Crystals that contain rubidium: mean nearest-neighbour distance and band gap

For 11 crystals that contain rubidium, the mean nearest-neighbour distance and band gap were calculated with PBEsol using Quantum ESPRESSO, and the results are collected in the table below.

| crystal | structure | mean nearest-neighbour distance (Å) | band gap (eV) |
|---|---|---|---|
| Rb2MnAgF6 | Fm-3m | 2.20 | 0.000 |
| RbTiCuP2 | P-4m2 | 2.54 | 0.742 |
| RbLiBrF | R3m | 2.62 | 4.145 |
| RbRu4O8 | I4/m | 2.03 | 0.000 |
| Rb2InAgBr6 | Fm-3m | 2.92 | 0.000 |
| RbBiO3 | cubic perovskite | 2.31 | 0.000 |
| Rb3NbO8 | I-42m | 1.86 | 2.838 |
| Rb3Au3Sb2 | R-3m | 3.05 | 1.039 |
| RbLaHf2O6 | P4/mmm | 2.20 | 3.397 |
| RbFeF3 | cubic perovskite | 2.24 | 0.000 |
| RbAgBr2 | P4/mmm | 3.12 | 0.996 |

Within this table, the band gap and the mean nearest-neighbour distance show no clear relation to each other.